The table below gives the outward shift of the neighbours and maximum shift of a host atom of 13 oxygen vacancies, as calculated with PET-OMat-S+D3(BJ) in UPET.

```
crystal     crystal structure                                      defect  mean outward shift of neighbours (Å)  max. shift of a host atom (Å)
ZrTi2Pb3O9               P4mm   O vacancy (site 6 of 6), cell of 29 atoms                                  0.31                          0.307
Ba3TiFe2O9              P-3m1   O vacancy (site 2 of 3), cell of 29 atoms                                  0.22                          0.254
HfVO4                    P2_1   O vacancy (site 1 of 4), cell of 23 atoms                                  0.11                          0.290
GeSnO4                 Pmn2_1  O vacancy (next to 3 Ge), cell of 23 atoms                                  0.01                          0.172
AgCNO                    Cmcm                 O vacancy, cell of 31 atoms                                  0.00                          1.306
V2O5                     Pmmn   O vacancy (3-fold site), cell of 27 atoms                                 −0.05                          2.754
MgZn2O3                  Immm   O vacancy (site 2 of 2), cell of 29 atoms                                 −0.10                          0.322
AlGaO3                    R32   O vacancy (site 1 of 2), cell of 39 atoms                                 −0.11                          0.363
ZnCdSnO4                 Pmma   O vacancy (3-fold site), cell of 27 atoms                                 −0.13                          0.238
ZnO                  wurtzite                 O vacancy, cell of 35 atoms                                 −0.21                          0.241
TiSiO4                  F-43m                 O vacancy, cell of 23 atoms                                 −0.21                          0.297
Mg4SiGeO8                P3m1   O vacancy (site 4 of 4), cell of 27 atoms                                 −0.27                          0.277
Rb3NbO8                 I-42m   O vacancy (5-fold site), cell of 23 atoms                                 −0.76                          0.764
```

The largest maximum shift of a host atom in the table is found for the O vacancy in V2O5 (2.754 Å), and the smallest for the O vacancy in GeSnO4 (0.172 Å). Within this table, the outward shift of the neighbours gives no clear indication of the maximum shift of a host atom.